Here are the minimum direct gap, ionisation energy and electron affinity of 17 films with (11-20) faces, as obtained from HSE06@PBE calculations with GPAW 26.7.0. All geometries come from an earlier relaxation with PBE.

```
crystal          crystal structure                    film  minimum direct gap (eV)  ionisation energy (eV)  electron affinity (eV)
LiO(11-20)                P6_3/mmc                   6.3 Å                    4.531                    5.73                     1.3
HgAs2O6(11-20)               P-31m                   7.4 Å                    3.681                    8.35                     4.8
MgPbSeS(11-20)                 R3m                   4.0 Å                    3.459                    5.91                     2.6
GaAlN2(11-20)                  R3m                   6.3 Å                    3.288                    6.62                     3.5
GaAlP2(11-20)                  R3m                   3.9 Å                    2.972                    6.31                     3.5
MgZnCdO3(11-20)               P3m1                   5.0 Å                    2.972                    6.86                     4.0
ZnBeTeS(11-20)                 R3m                   7.8 Å                    2.891                    5.80                     3.0
Li4IN(11-20)                  R-3m                   7.7 Å                    2.679                    4.71                     2.0
NaBiSeS(11-20)                 R3m                   8.3 Å                    2.552                    5.31                     2.9
CdPbTeS(11-20)                 R3m                   8.5 Å                    2.409                    5.69                     3.3
LiGaAsI(11-20)                 R3m                   8.3 Å                    2.036                    5.56                     3.5
AlGaInN3(11-20)               P3m1                   8.2 Å                    1.936                    6.09                     4.2
SiGe3(11-20)                   R3m         8.0 Å, H-capped                    1.789                    4.85                     3.1
CsRbO(11-20)                     –  8 Å, Rb at the surface                    1.672                    2.95                     1.3
HfSiC2(11-20)                  R3m                   8.3 Å                    1.582                    4.16                     2.7
Li3As(11-20)                P6/mmm                   6.8 Å                    1.571                    4.40                     3.2
GaInAsP(11-20)                 R3m                   6.2 Å                    1.426                    5.50                     4.4
```

LiO(11-20) has the largest minimum direct gap in the table at 4.531 eV, and GaInAsP(11-20) the smallest minimum direct gap at 1.426 eV. There is a tendency for the minimum direct gap to be larger where the ionisation energy is higher.

MgZnCdO3(11-20) has a higher ionisation energy than LiO(11-20) (6.86 eV vs. 5.73 eV), yet the minimum direct gap of MgZnCdO3(11-20) is smaller: 2.972 eV vs. 4.531 eV. Compare LiO(11-20) and ZnBeTeS(11-20): almost equal in ionisation energy (5.73 eV vs. 5.80 eV), yet the minimum direct gap differs clearly (4.531 eV vs. 2.891 eV).